**Calculated lattice parameter a, elastic constant C11, minimum direct gap and Poisson's ratio of crystals with the zinc-blende structure**

We calculated the lattice parameter a, elastic constant C11, minimum direct gap and Poisson's ratio of 8 crystals with the zinc-blende structure. The method was r2SCAN+rVV10, and the runs were done in VASP.

<table>
<tr><th>crystal</th><th>a (Å)</th><th>C11 (GPa)</th><th>minimum direct gap (eV)</th><th>Poisson's ratio</th></tr>
<tr><td>SiC</td><td>4.351</td><td>414.9</td><td>5.0</td><td>0.157</td></tr>
<tr><td>BP</td><td>4.527</td><td>365.1</td><td>3.6</td><td>0.120</td></tr>
<tr><td>GaN</td><td>4.497</td><td>275.5</td><td>2.1</td><td>0.284</td></tr>
<tr><td>SnC</td><td>5.040</td><td>219.1</td><td>1.0</td><td>0.228</td></tr>
<tr><td>InP</td><td>5.885</td><td>99.8</td><td>1.1</td><td>0.294</td></tr>
<tr><td>AlSb</td><td>6.167</td><td>86.9</td><td>2.1</td><td>0.265</td></tr>
<tr><td>GaSb</td><td>6.110</td><td>84.7</td><td>0.5</td><td>0.257</td></tr>
<tr><td>CdS</td><td>5.859</td><td>74.4</td><td>1.5</td><td>0.384</td></tr>
</table>

SiC has the highest elastic constant C11 here, 414.9 GPa. CdS has the lowest, 74.4 GPa. The elastic constant C11 and the lattice parameter a tend to go opposite ways. A higher elastic constant C11 usually comes with a smaller lattice parameter a. There can be exceptions. Not every pair follows this. For AlSb, the elastic constant C11 is 86.9 GPa, above the 74.4 GPa of CdS. But the lattice parameter a of AlSb is 6.167 Å, which is larger than the 5.859 Å of CdS.